Calculated volume per atom and Young's modulus for crystals of space group P-3m1

Below are 8 crystals of space group P-3m1 with their volume per atom and Young's modulus, all computed at the LDA level using SIESTA.

```
crystal	volume per atom (Å³)	Young's modulus (GPa)
Al3Co2	12.97	223.4
PtSnS4	19.07	85.7
VWN2	9.07	625.6
Sc2AlN3	10.00	414.0
K2BaS2	30.39	41.8
ReSeS	17.53	86.5
Sc2GaN3	10.38	322.0
Sc2InN3	11.41	331.8
```

The highest Young's modulus in the table belongs to VWN2 (625.6 GPa), the lowest to K2BaS2 (41.8 GPa). Crystals with a higher Young's modulus tend to have a smaller volume per atom.

Despite a Young's modulus of 331.8 GPa, higher than the 322.0 GPa of Sc2GaN3, Sc2InN3 has a volume per atom of 11.41 Å³, which is larger than the 10.38 Å³ of Sc2GaN3. Down the group, the Young's modulus does not change in one direction: Sc2AlN3 414.0 GPa, Sc2GaN3 322.0 GPa, Sc2InN3 331.8 GPa. Mean Young's modulus: 423.4 GPa for the 4 crystals that contain nitrogen, 109.3 GPa for the others.